**Films that contain fluorine compared by electron affinity and surface energy**

Calculations with LDA in SIESTA 5.4.2 give the electron affinity and surface energy of the 10 films that contain fluorine collected in the table.

| crystal | crystal structure | film | electron affinity (eV) | surface energy (J/m²) |
|---|---|---|---|---|
| MgF2(110) | rutile | 13.1 Å | 3.1 | 0.936 |
| SrCdF4(11-20) | R-3m | 4.0 Å | 2.7 | 0.673 |
| Li2TiF6(001) | P4_2/mnm | 4.5 Å | 3.6 | 0.518 |
| NaBiF4(11-20) | R-3m | 8.0 Å | 2.5 | 0.516 |
| Cd3Br4F2(100) | I4/mmm | 11.9 Å | 5.1 | 0.263 |
| ZnF2(001) | rutile | 4.7 Å | 3.4 | 1.243 |
| KYF4(11-20) | R-3m | 4.0 Å | 0.9 | 0.505 |
| BaZnAsF(100) | P4/nmm | 4.2 Å | 2.7 | 0.872 |
| SrF2(001) | Pnma | 7.4 Å | 0.4 | 0.854 |
| NaTlF2(11-20) | R-3m | 7.0 Å | 2.2 | 0.484 |

Ordering the crystals by electron affinity does not bring any evident order to their surface energy.